Results for point defects in crystals that contain nitrogen: outward shift of the neighbours and maximum shift of a host atom

The following table summarises outward shift of the neighbours and maximum shift of a host atom for 11 point defects in crystals that contain nitrogen. The values were computed in VASP 6.6.1 at the PBEsol level.

```
crystal     crystal structure                                                      defect  mean outward shift of neighbours (Å)  max. shift of a host atom (Å)
Al2GaN3                Cmc2_1  Ga-on-N antisite (next to 1 Al and 3 Ga), cell of 24 atoms                                   0.3                           0.38
Ga2AsN                  P-4m2                         Ga-on-As antisite, cell of 32 atoms                                   0.1                           0.31
Si5GeN8                    Cc                  Si vacancy (site 4 of 5), cell of 27 atoms                                   0.1                           0.30
Al2Ga3InN6               P3m1                  Ga vacancy (site 1 of 3), cell of 35 atoms                                   0.2                           0.29
Sn3N4                   Fd-3m                                 N vacancy, cell of 27 atoms                                   0.0                           0.16
ZrN                 NiAs type                                Zr vacancy, cell of 35 atoms                                   0.1                           0.11
Sc3AlN4                  R-3m                         Sc-on-Al antisite, cell of 32 atoms                                   0.1                           0.07
Zr2Hf3N5                 Immm                   N vacancy (site 2 of 3), cell of 29 atoms                                   0.0                           0.05
Ti2AlN               P6_3/mmc                         Al-on-Ti antisite, cell of 32 atoms                                   0.0                           0.03
ScInN2                   R-3m                  N vacancy (next to 6 In), cell of 31 atoms                                   0.0                           0.02
Zr3CN2                  P-3m1                           C-on-N antisite, cell of 24 atoms                                   0.0                           0.02
```

Averaged over the 3 crystals that contain gallium, the maximum shift of a host atom is 0.33 Å. For the remaining crystals the average is 0.10 Å. On the whole, the outward shift of the neighbours is larger where the maximum shift of a host atom is larger, although the tendency is not strict. An exception is seen for the Ga-on-As antisite in Ga2AsN and the Ga vacancy in Al2Ga3InN6: the Ga-on-As antisite in Ga2AsN has the larger maximum shift of a host atom of the two (0.31 Å against 0.29 Å), yet its outward shift of the neighbours is smaller (0.1 Å against 0.2 Å).